Table of ionisation energy, band gap and electron affinity for sheets that contain platinum

The table below lists the ionisation energy, band gap and electron affinity of 12 sheets that contain platinum, all calculated with PBEsol in Quantum ESPRESSO.

```
crystal        ionisation energy (eV)  band gap (eV)  electron affinity (eV)
PtSnTeSeS2                        4.9          0.308                   4.641
HfPt2SnS8                         6.2          1.023                   5.221
HfPtSe2S2                         5.5          0.501                   4.992
Pt2SnSe4S2                        6.0          1.689                   4.271
PdPtSe2S2                         5.3          1.230                   4.104
PtS2                              6.3          1.778                   4.572
Zr3PtSe8                          5.3          0.224                   5.115
Pt2SnTe2Se2S2                     5.6          1.270                   4.286
Pt2SnTe4S2                        5.3          1.069                   4.264
HfPtSe4                           5.2          0.601                   4.581
ZrPt3Se8                          5.4          0.468                   4.914
Hf4PtSnS12                        6.3          1.329                   5.013
```

The band gap is largest for PtS2, at 1.778 eV, and smallest for Zr3PtSe8, at 0.224 eV. Crystals with a higher ionisation energy tend to have a larger band gap as well. Not every pair follows the trend. Compare HfPtSe2S2 and PdPtSe2S2: the ionisation energy is 5.5 eV for HfPtSe2S2 and 5.3 eV for PdPtSe2S2, while the band gap is 0.501 eV and 1.230 eV, so here the band gap is smaller for the crystal whose ionisation energy is higher. A mean band gap of 1.133 eV is found for the 9 crystals that contain sulfur, against 0.431 eV for all the others.